Titanium interstitials in crystals that contain selenium compared by density of states near the Fermi level and defect formation energy

Values of density of states near the Fermi level and defect formation energy were computed with PBE+D3(BJ) in VASP 6.6.1 for 6 titanium interstitials in crystals that contain selenium. They are listed below.

| crystal | crystal structure | defect | DOS within 0.4 eV of the Fermi level (states/eV per atom) | defect formation energy (eV) |
|---|---|---|---|---|
| TiPtTe2Se2 | Pm | Ti interstitial, cell of 25 atoms | 0.4 | -0.8 |
| ZrTiSe4 | P2/m | Ti interstitial, cell of 25 atoms | 0.5 | -1.9 |
| TiSe2 | CdI2 type | Ti interstitial, cell of 28 atoms | 0.5 | -1.9 |
| HfTiSe2S2 | P2/m | Ti interstitial, cell of 25 atoms | 0.4 | -2.0 |
| TiTaSe4 | P-6m2 | Ti interstitial, cell of 25 atoms | 0.6 | -2.5 |
| TiSnSe4 | P2/m | Ti interstitial, cell of 25 atoms | 0.4 | -2.6 |

The values show no clear connection between defect formation energy and density of states near the Fermi level.

All defects are taken as neutral. Their energies refer to atoms exchanged with the pure elements.